**Computed net spin moments per atom for a set of crystals of two elements**

The following table gives 8 crystals of two elements together with their net spin moments per atom, as obtained from rSCAN calculations run in GPAW 26.7.0. Before these calculations, the structures had been relaxed with another method, PBE. Do not mistake the mean atomic mass for a computed property, because it comes straight from the formula of each crystal.

\begin{tabular}{lrrr}
\hline
crystal & structure & net moment per atom (μB) & mean atomic mass (u) \\
\hline
VAu4 & I4/m & 0.453 & 167.76 \\
NiPt & P4/mmm & 0.642 & 126.89 \\
HfCo & CsCl type & 0.489 & 118.71 \\
CoRh & Fd-3m & 1.370 & 80.92 \\
CoRh & WC type & 1.368 & 80.92 \\
FeAs & Pnma & 0.000 & 65.38 \\
V3Ga & Pm-3n & 0.423 & 55.64 \\
Cr2F5 & C2/c & 1.000 & 28.43 \\
\hline
\end{tabular}

The net spin moment per atom is largest for CoRh (Fd-3m) (1.370 μB) and smallest for FeAs (0.000 μB). We looked for a connection between mean atomic mass and net spin moment per atom in these data but found none that is clear. Taking the mean net spin moment per atom of the 3 crystals that contain cobalt gives 1.076 μB, and the same mean for all the others gives 0.504 μB.